# Density, mean nearest-neighbour distance and formation energy across crystals that contain copper

Here are density, mean nearest-neighbour distance and formation energy for 11 crystals that contain copper. None of these are measured. They were calculated with PBE+rVV10L in VASP 6.6.1. Note on the mass column: it is taken from the formula, not from the calculations.

```
crystal      structure  density (g/cm³)  mean nearest-neighbour distance (Å)  formation energy (eV/atom)  mean atomic mass (u)
Cu3Au       Cu3Au type             12.1                                2.660                     -0.0439                    97
NiCu6Pt         P4/mmm             10.8                                2.541                     -0.0559                    79
Cu3Sn             Pmmn              8.9                                2.630                     -0.0197                    77
Cu3Sn         P6_3/mmc              8.9                                2.637                     -0.0242                    77
CoNiCuRu         F-43m              9.7                                2.507                      0.2764                    71
TiCu4S4          I-42m              4.6                                2.312                     -0.6520                    48
CuSbF4            Cmmm              4.8                                2.149                     -1.7508                    44
Li2TiCu2S4       I-42m              3.2                                2.323                     -0.9528                    35
Li2TiCu2S4          Cm              3.2                                2.315                     -1.0019                    35
Al4Cu           I4/mmm              3.7                                2.706                     -0.0695                    34
Ca2FeCuO4       P4/mmm              4.5                                2.070                     -1.9555                    33
```

Formation energy and mean nearest-neighbour distance tend to go together. Where the formation energy is higher, the mean nearest-neighbour distance is usually larger too. The tendency does not hold for CoNiCuRu and Al4Cu. The formation energy is 0.2764 eV/atom for CoNiCuRu and -0.0695 eV/atom for Al4Cu. The mean nearest-neighbour distance is 2.507 Å for CoNiCuRu and 2.706 Å for Al4Cu, so smaller for CoNiCuRu. Al4Cu has the largest mean nearest-neighbour distance, at 2.706 Å. Ca2FeCuO4 has the smallest, at 2.070 Å.